For 9 crystals of space group Pmm2, the table gives the formation energy and mean nearest-neighbour distance. These values come from calculations with r2SCAN, carried out in VASP 6.6.1.

| crystal | formation energy (eV/atom) | mean nearest-neighbour distance (Å) |
|---|---|---|
| Cu5AuSn2 | 0.0167 | 2.64 |
| GaInBiAs | −0.1654 | 2.62 |
| Ti2VMoSi4 | −0.3538 | 2.57 |
| ZrTiTa2Si4 | −0.3712 | 2.60 |
| MgHgTeSe | −0.7139 | 2.67 |
| Ta3NbS10 | −0.7542 | 2.35 |
| TaNb2AlCN3 | −0.9521 | 2.13 |
| TaNb2VN4 | −1.3420 | 2.17 |
| TiSi2Ge4SnO16 | −2.2538 | 1.84 |

The formation energy spans from −2.2538 eV/atom for TiSi2Ge4SnO16 up to 0.0167 eV/atom for Cu5AuSn2. If we compare the mean nearest-neighbour distance with the formation energy, we find that the two rise together for the most part. MgHgTeSe does not fit this tendency: its mean nearest-neighbour distance is larger than that of GaInBiAs (2.67 Å against 2.62 Å), yet its formation energy is lower (−0.7139 eV/atom against −0.1654 eV/atom). These results say nothing about whether every crystal here can be made, and some of them exist only on paper.